**Table of density of states near the Fermi level and surface energy, films with (110) faces**

The table lists 7 films with (110) faces with their density of states near the Fermi level and surface energy, calculated with r2SCAN in VASP 6.6.1.

| crystal | crystal structure | film | DOS within 0.2 eV of the Fermi level (states/eV per atom) | surface energy (J/m²) |
|---|---|---|---|---|
| TiNb2Mo3(110) | P4/mmm | 9.0 Å | 0.99 | 2.49 |
| AlRu(110) | CsCl type | 12.6 Å | 0.84 | 2.48 |
| RuO2(110) | rutile | 12.6 Å | 0.62 | 1.41 |
| YHg(110) | CsCl type | 10.4 Å | 1.06 | 1.03 |
| Ag4TeSe5(110) | I4/m | 12.3 Å | 0.49 | 0.41 |
| VO2(110) | P4_2/mnm | 12.8 Å | 0.29 | 0.38 |
| LiBi(110) | P4/mmm | 11.8 Å | 0.36 | 0.34 |

TiNb2Mo3(110) has the highest surface energy (2.49 J/m²) and LiBi(110) the lowest surface energy (0.34 J/m²). The surface energy and the density of states near the Fermi level tend to increase together. AlRu(110) and YHg(110) run against this. AlRu(110) has the higher surface energy (2.48 J/m² against 1.03 J/m²), but its density of states near the Fermi level, 0.84 states/eV per atom, is lower than the 1.06 states/eV per atom of YHg(110).